For 9 crystals of space group Fm-3m, the longitudinal speed of sound and transverse speed of sound were calculated with PBE, using VASP 6.6.1, and are given in the following table. Mean atomic masses are included for reference. They are fixed by the formula and are not calculated quantities.

| crystal | mean atomic mass (u) | longitudinal speed of sound (km/s) | transverse speed of sound (km/s) |
|---|---|---|---|
| Cs2KGaF6 | 48.86 | 3.619 | 2.0 |
| Sr6BiSbN2 | 88.45 | 4.299 | 2.7 |
| Sr6BiAsN2 | 83.76 | 4.395 | 2.8 |
| Ti6AgAu | 74.01 | 4.485 | 1.6 |
| Sr6BiPN2 | 79.37 | 4.519 | 2.8 |
| Mg7Ta | 43.89 | 5.161 | 2.9 |
| Ca6BiSbN2 | 59.92 | 5.317 | 3.4 |
| Ca6Ge2SO | 43.38 | 5.592 | 3.4 |
| BaCaSn2O6 | 51.08 | 6.533 | 3.8 |

The transverse speed of sound ranges from 1.6 km/s for Ti6AgAu to 3.8 km/s for BaCaSn2O6. Crystals with a higher longitudinal speed of sound tend to have a higher transverse speed of sound as well. Of Ti6AgAu and Sr6BiSbN2, it is Ti6AgAu that has the higher longitudinal speed of sound (4.485 km/s, against 4.299 km/s for Sr6BiSbN2). Its transverse speed of sound, however, is lower: 1.6 km/s against 2.7 km/s. The longitudinal speed of sound hardly distinguishes Ti6AgAu from Sr6BiPN2 (4.485 km/s against 4.519 km/s). The transverse speed of sound, however, is 1.6 km/s for Ti6AgAu and 2.8 km/s for Sr6BiPN2.